Here we turn to 7 crystals of space group Pm. Their density, density of states near the Fermi level and mean nearest-neighbour distance, as calculated with LDA in SIESTA 5.4.2, are listed in the table that follows. The mean atomic mass in the table is not a result of the calculations but follows directly from the formula.

| crystal | density (g/cm³) | DOS within 0.2 eV of the Fermi level (states/eV per atom) | mean nearest-neighbour distance (Å) | mean atomic mass (u) |
|---|---|---|---|---|
| Pt4Si3Ge | 12.91 | 0.2 | 2.43 | 117.15 |
| PdPt3Si4 | 11.41 | 0.2 | 2.42 | 100.50 |
| NiPdPt2Si4 | 9.99 | 0.3 | 2.36 | 83.45 |
| Pd3PtSi3Ge | 9.44 | 0.3 | 2.43 | 83.90 |
| Hf3TiAlSi3 | 8.87 | 0.4 | 2.53 | 86.82 |
| Ni3PtSi4 | 8.13 | 0.3 | 2.28 | 60.44 |
| CuGeSeS | 5.58 | 0.4 | 2.38 | 61.80 |

On the whole, crystals with a larger mean nearest-neighbour distance also tend to have a higher mean atomic mass, although the trend is not without exceptions. Pd3PtSi3Ge is one case that doesn't fit. Its mean nearest-neighbour distance of 2.43 Å is larger than the 2.42 Å of PdPt3Si4. Its mean atomic mass of 83.90 u is lower than the 100.50 u of PdPt3Si4.